Listed here are 18 crystals of three elements with their minimum direct gaps. These are calculated values, obtained with PBEsol in SIESTA, not measurements. Unlike the other columns, the mean atomic mass was not calculated but simply taken from the formula.

```
crystal      structure  mean atomic mass (u)  minimum direct gap (eV)
Ca4TeSe3         Pm-3m                  65.6                     1.95
Pb3Te2S         I4/mmm                 151.5                     0.27
NaSbN2            R-3m                  43.2                     1.48
BaNiO3          P6_3mc                  48.8                     1.11
BAsO4              I-4                  25.0                     4.54
Zn3CdTe4         P-43m                 102.4                     1.05
AlInAs2          I-42d                  72.9                     0.74
Hf3Si3N8            C2                  52.3                     1.71
ScOF              R-3m                  26.7                     4.45
HfPdPb    half-Heusler                 164.0                     1.22
BiOF              R-3m                  81.3                     2.83
ScGaO3              R3                  32.5                     4.03
TiSn3O8           C222                  44.3                     2.11
NaNbO3            P4mm                  32.8                     2.49
Zn4PbS5            R3m                  62.9                     1.10
Cs2TiCl6         Fm-3m                  58.5                     2.22
ZrInAu    half-Heusler                 134.3                     0.54
Zr2SiN4           Imma                  38.1                     0.90
```

Broadly, the minimum direct gap moves against the mean atomic mass: a higher mean atomic mass mostly goes with a smaller minimum direct gap. One exception is BiOF. Its mean atomic mass is higher than that of Zr2SiN4 (81.3 u against 38.1 u), yet its minimum direct gap is larger (2.83 eV against 0.90 eV).